We used GPAW 26.7.0 with LDA to calculate the minimum direct gaps of 9 crystals of space group R3m. The table shows what came out. The structures we used were relaxed beforehand with a different method, rev-vdW-DF2. We did not need any calculation for the mean atomic mass, because it comes straight from the formula.

```
crystal   minimum direct gap (eV)  mean atomic mass (u)
LaAgNCl                       2.2                 74.06
MgPbS2                        1.6                 73.91
ScInAsCl                      1.5                 67.54
AgBiNCl                       1.3                 91.58
SiSnP2                        1.1                 52.19
AgBiHN                        1.1                 82.97
MoTe2                         1.1                117.05
Ge2TeS                        0.6                 76.23
SrGeS3                        0.4                 51.29
```

- Knowing the mean atomic mass of a crystal in this table does not tell us much about its minimum direct gap.
- The 3 crystals that contain chlorine have a mean minimum direct gap of 1.7 eV, compared with 1.0 eV for the others.
- Looking at the minimum direct gap, the two ends are LaAgNCl (2.2 eV) and SrGeS3 (0.4 eV).

It is worth remembering that some of these crystals exist only on paper, and calculations of this kind do not show which ones can be made.